### Exercise: formation energy and mean nearest-neighbour distance of crystals of space group Cm

The table lists 20 crystals of space group Cm together with their formation energy and mean nearest-neighbour distance. All values were calculated with PBEsol in Quantum ESPRESSO.

| crystal | formation energy (eV/atom) | mean nearest-neighbour distance (Å) |
|---|---|---|
| Y2HfGeO7 | -3.13 | 1.9103 |
| AlInO3 | -2.24 | 1.9003 |
| MgVSbO6 | -2.04 | 1.8423 |
| Y2Sc3AlN6 | -1.77 | 2.1742 |
| Zr2HfNb2N5 | -1.68 | 2.1907 |
| Zr7HfC3N5 | -1.63 | 2.2759 |
| Sc3AlGaN5 | -1.52 | 2.1224 |
| Sc3Al2BN6 | -1.35 | 1.8333 |
| TaNb3N5 | -1.28 | 2.0995 |
| SiGeN2O | -1.21 | 1.7120 |
| Sc2AlGaSe6 | -1.10 | 2.5158 |
| Al4InBN6 | -1.03 | 1.8051 |
| Cd4TeSe2S | -0.51 | 2.6044 |
| AlIn3N4 | -0.35 | 2.0188 |
| Ga3InP4 | -0.34 | 2.3694 |
| CdPbTe2 | -0.31 | 3.0602 |
| Ga3InAs2P2 | -0.31 | 2.3991 |
| Ge5Te2Se2S | -0.18 | 2.6569 |
| MnZnTe2 | -0.16 | 2.6338 |
| Mn2ZnCdTe4 | -0.13 | 2.6819 |

Look at the column for the formation energy. Its largest entry, -0.13 eV/atom, is that of Mn2ZnCdTe4. Its smallest entry, -3.13 eV/atom, is that of Y2HfGeO7. Compare any two crystals in the table. In most cases, the one with the larger mean nearest-neighbour distance also has the higher formation energy. An example against the trend is Y2Sc3AlN6 compared with Al4InBN6. With 2.1742 Å against 1.8051 Å, Y2Sc3AlN6 has the larger mean nearest-neighbour distance. Its formation energy, however, is lower: -1.77 eV/atom against -1.03 eV/atom. Likewise, Y2HfGeO7 does not follow the tendency when set beside SiGeN2O. Its mean nearest-neighbour distance of 1.9103 Å is larger than the 1.7120 Å of SiGeN2O. Its formation energy of -3.13 eV/atom is nevertheless lower than the -1.21 eV/atom of SiGeN2O. Split the table into two groups. The 4 crystals that contain oxygen have a mean formation energy of -2.16 eV/atom. The others have a mean of -0.85 eV/atom.